**Comparing band gap and ionisation energy across films that contain magnesium**

The table below lists the band gap and ionisation energy of 12 films that contain magnesium, and every value in it was calculated with PBEsol in Quantum ESPRESSO. The geometry of each crystal was taken from a previous relaxation, which used PBE as its method.

| crystal | crystal structure | film | band gap (eV) | ionisation energy (eV) |
|---|---|---|---|---|
| MgF2(100) | rutile | 11.7 Å | 6.312 | 9.523 |
| MgHf2O5(010) | Cmcm | 10.4 Å | 3.513 | 7.120 |
| MgSiO3(10-11) | R-3 | 7.9 Å | 3.160 | 5.556 |
| Mg5Se2S3(11-20) | R3m | 8.2 Å | 2.939 | 6.318 |
| MgO(110) | zinc blende | 8.2 Å | 2.743 | 5.492 |
| MgSiN2(110) | I-42d | 9.8 Å | 2.572 | 5.364 |
| MgGeO3(100) | C2/m | 11.6 Å | 1.713 | 6.885 |
| Mg2PCl(11-20) | P3m1 | 7.9 Å | 1.472 | 5.026 |
| MgSiAs2(010) | Pna2_1 | 12.6 Å | 1.318 | 5.343 |
| MgZnO2(10-10) | R-3m | 5.3 Å | 1.051 | 4.933 |
| MgHgTeSe(11-20) | R3m | 13.5 Å | 0.945 | 5.304 |
| Mg2ZnCdO4(110) | P4mm | 11.1 Å | 0.868 | 4.783 |

There is a clear trend between the ionisation energy and the band gap. On the whole, the crystals with a higher ionisation energy also show a larger band gap. Not every pair follows the trend, however. MgGeO3(100) has a higher ionisation energy than MgSiO3(10-11), with 6.885 eV compared with 5.556 eV, but its band gap of 1.713 eV is smaller than the 3.160 eV of MgSiO3(10-11).